**Films with (110) faces: surface energy, minimum direct gap and ionisation energy**

The table below lists the calculated surface energy, minimum direct gap and ionisation energy of 6 films with (110) faces. All values were obtained with PBEsol+D3(BJ) in SIESTA.

| crystal | crystal structure | film | surface energy (J/m²) | minimum direct gap (eV) | ionisation energy (eV) |
|---|---|---|---|---|---|
| CaSO4(110) | F-43m | 6.0 Å | 0.2 | 5.4 | 7.470 |
| MgZnO2(110) | P4/mmm | 8.5 Å | 1.5 | 2.9 | 4.401 |
| MgO(110) | rock salt | 9.0 Å | 3.0 | 2.1 | 4.382 |
| ZnSe(110) | zinc blende | 12.0 Å | 0.7 | 1.9 | 5.852 |
| HgS(110) | zinc blende | 8.3 Å | 0.5 | 1.0 | 5.665 |
| ZnO(110) | rock salt | 15.1 Å | 2.5 | 0.3 | 4.939 |

At the upper end of the surface energy column stands MgO(110) with 3.0 J/m². At the lower end stands CaSO4(110) with 0.2 J/m². There is a general tendency for the surface energy to be lower in crystals whose ionisation energy is higher. Against this trend, ZnSe(110) has a higher ionisation energy than HgS(110) (5.852 eV versus 5.665 eV), and still the surface energy of ZnSe(110) is higher: 0.7 J/m² against 0.5 J/m². A similar ionisation energy does not imply a similar surface energy here. For MgZnO2(110) the ionisation energy is 4.401 eV and the surface energy 1.5 J/m², for MgO(110) the ionisation energy is 4.382 eV and the surface energy 3.0 J/m².